The table below lists the effective electron mass and minimum direct gap of 11 crystals of three elements, calculated with PBE in GPAW. The atomic positions and cell parameters were fixed at the result of a preceding relaxation with LDA.

```
crystal          structure  electron mass (mₑ)  minimum direct gap (eV)
Al4AsP3               Amm2                0.30                     1.42
Sr3P2O8               R-3m                0.46                     6.12
LaAgO2                R-3m                0.39                     2.74
B6Sb5P                P3m1                0.36                     0.69
SnSiO4                  C2                0.61                     3.17
ScAlO3    cubic perovskite                0.61                     2.30
ZrGeO4                Cmmm                0.39                     1.51
HfGeO4                Cmmm                0.36                     1.78
Sn4Se3S5               R3m                0.33                     0.62
CdPbSe2               P3m1                0.34                     1.72
Mg3ZnO4               P3m1                0.31                     2.19
```

Dividing the table into the 7 crystals that contain oxygen and the remainder gives mean effective electron masses of 0.45 mₑ and 0.33 mₑ, respectively. Crystals with a larger minimum direct gap tend to have a larger effective electron mass as well, although the relation is not strict. The tendency does not hold for Mg3ZnO4 and B6Sb5P: with 2.19 eV the minimum direct gap of Mg3ZnO4 is larger than the 0.69 eV of B6Sb5P, while the effective electron mass of Mg3ZnO4, 0.31 mₑ, is smaller than that of B6Sb5P, 0.36 mₑ.